For 6 crystals with the spinel structure, minimum direct gaps were calculated with LDA, using SIESTA 5.4.2. The results are collected below. Before these calculations, the structures were relaxed with PBEsol. Mean atomic masses are taken from the formulas, not from the calculations.

```
crystal  minimum direct gap (eV)  mean atomic mass (u)
MgAl2O4                      5.3                 20.32
Al2CdS4                      2.5                 42.09
Al2HgS4                      1.5                 54.68
MgIn2S4                      1.6                 54.60
MgIn2O4                      1.9                 45.42
ZnAl2S4                      2.3                 35.37
```

The minimum direct gap ranges from 1.5 eV for Al2HgS4 to 5.3 eV for MgAl2O4. Minimum direct gap and mean atomic mass mostly change in opposite directions, with larger minimum direct gaps going along with lower mean atomic masses. The trend does not always hold. Al2CdS4 has a larger minimum direct gap than ZnAl2S4 (2.5 eV against 2.3 eV), yet its mean atomic mass is higher: 42.09 u compared with 35.37 u.